Table of effective electron mass and formation energy for crystals that contain iodine

This entry collects the effective electron mass and formation energy of 10 crystals that contain iodine. The values are results of TPSS calculations performed with VASP. The mean atomic mass is not a result of the calculations. It follows directly from the chemical formula.

| crystal | mean atomic mass (u) | electron mass (mₑ) | formation energy (eV/atom) |
|---|---|---|---|
| CsBaI3 (cubic perovskite) | 130.19 | 0.40 | -1.80 |
| CsSrI3 (cubic perovskite) | 120.25 | 0.34 | -1.79 |
| Na4IBr3 (Pm-3m) | 57.32 | 0.32 | -1.59 |
| Cs3SbAsI9 (P3m1) | 124.11 | 0.34 | -0.98 |
| RbGeI3 (cubic perovskite) | 107.76 | 0.10 | -0.91 |
| KGeI3 (cubic perovskite) | 98.49 | 0.10 | -0.87 |
| K2PtI6 (Fm-3m) | 114.96 | 0.37 | -0.84 |
| MgAlSe2I (P2/m) | 67.23 | 0.18 | -0.77 |
| NaGeI3 (cubic perovskite) | 95.26 | 0.08 | -0.67 |
| TlGeI3 (cubic perovskite) | 131.54 | 0.08 | -0.48 |

Crystals with a larger effective electron mass tend, on the whole, to have a lower formation energy. Compare K2PtI6 and Na4IBr3: the effective electron mass is larger for K2PtI6 (0.37 mₑ against 0.32 mₑ), whereas the formation energy of K2PtI6 is higher (-0.84 eV/atom against -1.59 eV/atom). This does not follow the tendency. The 4 crystals that contain germanium have a mean effective electron mass of 0.09 mₑ, while the remaining crystals have a mean of 0.33 mₑ.